# Data memo: distance to the site's neighbours and change in volume per atom of point defects in crystals that contain nitrogen

The table lists the distance to the site's neighbours and change in volume per atom of 9 point defects in crystals that contain nitrogen, calculated with r2SCAN in VASP.

\begin{tabular}{lrrrr}
\hline
crystal & crystal structure & defect & mean distance to neighbours (Å) & change in volume (\%) \\
\hline
GaN & zinc blende & Te-doped, cell of 32 atoms & 2.248 & 3.78 \\
Y3InN4 & I4/mmm & Pb-doped, cell of 32 atoms & 2.527 & 1.45 \\
Ga3AlN4 & P3m1 & 4.17\% C & 1.969 & 0.72 \\
Zr4NbN5 & C2/m & 10\% O & 2.387 & 0.41 \\
Al2InN3 & P3m1 & 25\% Sn & 2.086 & 0.41 \\
InN & wurtzite & 5.56\% Cd & 2.252 & 0.32 \\
TiN & NiAs type & O-doped, cell of 36 atoms & 2.166 & 0.10 \\
Y3Sc4N7 & R3m & 11.1\% Hf & 2.251 & -1.36 \\
Sc3AlN4 & C2/m & 8.33\% Ti & 2.133 & -1.56 \\
\hline
\end{tabular}

For these crystals, the distance to the site's neighbours is not a useful indicator of the change in volume per atom. With a distance to the site's neighbours of 2.248 Å for Te-doped GaN and 2.252 Å for InN with 5.56% Cd, the two are almost equal in distance to the site's neighbours. Their change in volume per atom, at 3.78 % and 0.32 %, is not.